The table lists the net spin moments per atom of 7 crystals of space group P-6m2, calculated with PBE in Quantum ESPRESSO 7.5. Before these calculations, we relax all crystal structures with PBEsol. The calculations do not produce the mean atomic mass. It comes directly from the chemical formula.

| crystal | net moment per atom (μB) | mean atomic mass (u) |
|---|---|---|
| MnGa2PbO6 | 0.4 | 49.76 |
| Co3Rh | 1.4 | 69.93 |
| MnGa2GeO6 | 0.4 | 36.30 |
| MnGa2SnO6 | 0.4 | 40.91 |
| Y2MnFeO6 | 0.8 | 38.46 |
| Mn3Fe3Ge2 | 1.3 | 59.70 |
| Mn2FeCoGe2 | 1.0 | 61.65 |

The table shows a tendency for the net spin moment per atom to increase along with the mean atomic mass. The tendency does not hold between MnGa2PbO6 and Y2MnFeO6: the mean atomic mass is 49.76 u for MnGa2PbO6 and 38.46 u for Y2MnFeO6, but the net spin moment per atom is 0.4 μB for MnGa2PbO6 and 0.8 μB for Y2MnFeO6, so MnGa2PbO6 has the smaller net spin moment per atom.